The following table holds the maximum zone-centre phonon frequency without LO shift, density and volume per atom of 9 crystals that contain germanium. The values come from calculations in UPET with PET-OMat-S+D3(BJ). Unlike the other columns, the mean atomic mass comes directly from the formula.

| crystal | structure | max. phonon at Γ, no LO shift (cm⁻¹) | mean atomic mass (u) | density (g/cm³) | volume per atom (Å³) |
|---|---|---|---|---|---|
| GeSnBi4Te8 | Cm | 162.51 | 146 | 7.5 | 32.50 |
| HfGe5N8 | R-3m | 829.29 | 47 | 7.3 | 10.65 |
| SiGeSnN4 | Cm | 813.69 | 39 | 6.2 | 10.48 |
| Zr3Ge3N8 | Imm2 | 846.22 | 43 | 5.9 | 12.19 |
| ZrSiGeN4 | Cm | 963.13 | 35 | 5.3 | 11.01 |
| GePbP2 | P3m1 | 403.03 | 85 | 5.3 | 26.84 |
| TiGeC2 | P6_3mc | 743.48 | 36 | 4.8 | 12.57 |
| SiGe5P8 | Cc | 514.88 | 46 | 3.7 | 20.70 |
| CsKGe2Cl6 | P4/mmm | 240.00 | 53 | 3.1 | 28.78 |

Of all entries, ZrSiGeN4 has the highest maximum zone-centre phonon frequency without LO shift (963.13 cm⁻¹) and GeSnBi4Te8 the lowest maximum zone-centre phonon frequency without LO shift (162.51 cm⁻¹). Crystals with a larger volume per atom tend to have a lower maximum zone-centre phonon frequency without LO shift.

Zr3Ge3N8 and SiGeSnN4 depart from this tendency. The volume per atom of Zr3Ge3N8 is larger (12.19 Å³ against 10.48 Å³), but its maximum zone-centre phonon frequency without LO shift is higher (846.22 cm⁻¹ against 813.69 cm⁻¹). The 4 crystals that contain nitrogen have a mean maximum zone-centre phonon frequency without LO shift of 863.08 cm⁻¹, the others a mean of 412.78 cm⁻¹.